Listed below are estimated Vickers hardness and density for 10 crystals that contain antimony. None of the values is measured, since all come from PBE calculations in VASP.

```
crystal            estimated Vickers hardness (GPa)  density (g/cm³)
Al4Sb2AsP (P-42m)                                 5              3.7
In2SbP (P3m1)                                     3              5.1
In3SbAsP (Cm)                                     4              5.1
AlGaSbAs (P3m1)                                   5              4.5
Al2GaSb2As (Imm2)                                 5              4.4
GaInSbAs (R3m)                                    4              5.3
Al2In2Sb2AsP (Pm)                                 4              4.5
Al4SbAsP2 (Pmm2)                                  6              3.2
Ga4SbAsP2 (Amm2)                                  6              4.7
GaInSbP (P3m1)                                    4              5.0
```

Of the crystals listed, GaInSbAs has the highest density, at 5.3 g/cm³. The lowest density belongs to Al4SbAsP2, at 3.2 g/cm³. In most cases, a higher estimated Vickers hardness goes with a lower density. One exception concerns Ga4SbAsP2 and Al4Sb2AsP. Of the two, Ga4SbAsP2 has the higher estimated Vickers hardness, at 6 GPa compared with 5 GPa. Its density of 4.7 g/cm³ is nevertheless higher than the 3.7 g/cm³ found for Al4Sb2AsP. The densities here are likely slightly too low. PBE usually gives volumes a little larger than measured.